For 7 crystals of space group P-3m1, the elastic constant C11, formation energy and elastic constant C44 were calculated with MACE-MPA-0 using MACE 0.3.16, and the results are collected in the table below.

```
crystal,C11 (GPa),formation energy (eV/atom),C44 (GPa)
Rb2AgI3,13.0,-1.152,7
K3IBr2,19.8,-1.796,8
La2O3,182.7,-3.600,56
ZrCrN2,291.6,-0.782,79
ZrWN2,396.1,-0.695,115
ZrMoN2,376.3,-0.744,124
VWC2,694.8,-0.167,215
```

VWC2 has the highest formation energy in the table, at -0.167 eV/atom, whereas the lowest formation energy belongs to La2O3, at -3.600 eV/atom. If the crystals are compared in pairs, the one with the higher formation energy usually also has the higher elastic constant C11. The trend does not hold everywhere. Compare Rb2AgI3 and La2O3, with a formation energy of -1.152 eV/atom and -3.600 eV/atom respectively. Although Rb2AgI3 has the higher formation energy, its elastic constant C11 of 13.0 GPa is lower than the 182.7 GPa found for La2O3.